Values of volume per atom, density and band gap across crystals of space group Imm2

Calculations with r2SCAN+rVV10 in VASP give the volume per atom, density and band gap of 15 crystals of space group Imm2, collected in the table.

| crystal | volume per atom (Å³) | density (g/cm³) | band gap (eV) |
|---|---|---|---|
| Ni8Si3Ge | 10.8 | 8.0 | 0.00 |
| Si2GeSn2 | 26.0 | 4.7 | 0.00 |
| ReMo3Se8 | 20.7 | 7.4 | 0.00 |
| TiMoN2 | 9.8 | 7.3 | 0.00 |
| WMoSn2Se8 | 23.2 | 6.9 | 0.00 |
| ZrSi4Ge2C3 | 14.7 | 4.4 | 0.00 |
| TaW3Se8 | 21.0 | 9.0 | 0.00 |
| SiC | 11.2 | 3.0 | 0.46 |
| Mo2Te3S | 24.1 | 7.0 | 0.66 |
| WMo3Te8 | 25.8 | 8.0 | 0.89 |
| Cd3Te2Se | 32.5 | 5.7 | 0.98 |
| WMo3Se8 | 20.7 | 7.4 | 1.01 |
| WMo3S8 | 18.1 | 5.6 | 1.03 |
| W3MoS8 | 18.1 | 6.9 | 1.07 |
| LuAlGaN3 | 10.4 | 8.4 | 2.43 |

Going down the group for the varied element, the band gap decreases at every step (WMo3S8 1.03 eV, WMo3Se8 1.01 eV, WMo3Te8 0.89 eV). Knowing the band gap of a crystal in this table says little about its density. For the 3 crystals that contain germanium, the band gap averages 0.00 eV, compared with 0.71 eV for the rest.